## Calculated transverse speed of sound and Poisson's ratio for crystals that contain scandium

We take 9 crystals that contain scandium and compare their transverse speed of sound and Poisson's ratio, calculated with PBEsol using VASP 6.6.1. No calculation is needed for the mean atomic mass, since the formula fixes it. One limit of these calculations is that they do not show whether the crystals can be made. Some of them are purely on paper.

| crystal | mean atomic mass (u) | transverse speed of sound (km/s) | Poisson's ratio |
|---|---|---|---|
| ScAg2SbS4 (P2/m) | 63.8 | 1.976 | 0.3788 |
| ScSi (Cmcm) | 36.5 | 4.622 | 0.2241 |
| LuScTa2O8 (P2) | 59.2 | 2.813 | 0.3231 |
| YScN2 (I4_1/amd) | 40.5 | 5.117 | 0.2049 |
| ScPdAs (half-Heusler) | 75.4 | 2.542 | 0.3384 |
| Sc2TaNbO8 (C222) | 41.0 | 3.080 | 0.3706 |
| Sc2AsSe (R-3m) | 61.0 | 3.332 | 0.2392 |
| Sc3AlN4 (P4/mmm) | 27.2 | 6.248 | 0.1934 |
| ScCN2F (Cmcm) | 20.8 | 3.665 | 0.2498 |

Looking at transverse speed of sound, the range runs from 1.976 km/s for ScAg2SbS4 up to 6.248 km/s for Sc3AlN4. Crystals with a higher transverse speed of sound tend to have a lower Poisson's ratio, though not in every case. Take Sc2TaNbO8 and LuScTa2O8: the transverse speed of sound is higher for Sc2TaNbO8 (3.080 km/s against 2.813 km/s), but the Poisson's ratio is higher (0.3706 against 0.3231).